Crystals that contain tungsten: calculated density of states near the Fermi level and density

The following table summarises calculated density of states near the Fermi level and density for 14 crystals that contain tungsten, obtained with AM05 in SIESTA.

```
crystal    structure  DOS within 0.2 eV of the Fermi level (states/eV per atom)  density (g/cm³)
WSi2          I4/mmm                                                      0.083             10.0
WSiGe           I4mm                                                      0.163             11.1
Hf3VWC5          R3m                                                      0.326             12.4
TiW3N2          Imm2                                                      0.358             14.7
TiCu6W          Pmm2                                                      0.367             10.4
WSiC2           P3m1                                                      0.387              8.5
TaW5Mo2       I4/mmm                                                      0.451             17.0
Ta2W3           C2/m                                                      0.506             18.6
WMo2       CdI2 type                                                      0.552             13.4
W4CS           I-4m2                                                      0.589             15.7
ZrTaW2Si4         Pm                                                      0.604             10.4
AgW             Cmmm                                                      0.706             15.0
WSi2        fluorite                                                      0.750              8.1
WMo           P4/mmm                                                      0.797             14.6
```

Of the crystals listed, WMo has the highest density of states near the Fermi level (0.797 states/eV per atom), while the lowest density of states near the Fermi level belongs to WSi2 (I4/mmm) (0.083 states/eV per atom). The density and the density of states near the Fermi level do not appear to be related in any consistent way for these crystals. Although the density of TiW3N2 (14.7 g/cm³) is close to that of WMo (14.6 g/cm³), the density of states near the Fermi level is 0.358 states/eV per atom for the one and 0.797 states/eV per atom for the other.